**The densities of states near the Fermi level of crystals that contain copper**

We calculate the densities of states near the Fermi level of 11 crystals that contain copper with LAK in VASP, and the following table reports the results. The geometries rest on PBEsol, with which we relax each crystal before the calculations reported here. The formula of each crystal fixes its mean atomic mass, so this column is not a computed result.

```
crystal            structure  DOS within 0.2 eV of the Fermi level (states/eV per atom)  mean atomic mass (u)
TaCu                    R-3m                                                       0.66                 122.2
AlNiCuIr                P4mm                                                       0.61                  85.4
Ni2CuSn                 Amm2                                                       0.58                  74.9
Ni2Cu3Ag                  Pm                                                       0.58                  69.3
Al2CoCu               P4/mmm                                                       0.44                  44.1
Cr2InCuSe6                R3                                                       0.37                  75.6
Cu3Sn2Sb2                 Cm                                                       0.34                  95.9
CuGe2                 I4/mcm                                                       0.33                  69.6
YTaCu2Si4               P4mm                                                       0.26                  63.7
CuWO3       cubic perovskite                                                       0.23                  59.1
Na2NbCuO4              P-6m2                                                       0.20                  33.3
```

Among these crystals, TaCu has the highest density of states near the Fermi level, 0.66 states/eV per atom, and Na2NbCuO4 the lowest, 0.20 states/eV per atom. On the whole, the density of states near the Fermi level grows with the mean atomic mass, although the trend admits exceptions. Compare Cu3Sn2Sb2 with Ni2Cu3Ag. The mean atomic mass of Cu3Sn2Sb2 is higher (95.9 u against 69.3 u), while its density of states near the Fermi level is lower (0.34 states/eV per atom against 0.58 states/eV per atom). Another exception involves CuGe2 and Al2CoCu. Although CuGe2 has the higher mean atomic mass of the two, 69.6 u compared with 44.1 u, its density of states near the Fermi level (0.33 states/eV per atom) is lower than that of Al2CoCu (0.44 states/eV per atom). A near match in mean atomic mass between Ni2CuSn (74.9 u) and Cr2InCuSe6 (75.6 u) does not carry over to the density of states near the Fermi level, which is 0.58 states/eV per atom for the one and 0.37 states/eV per atom for the other.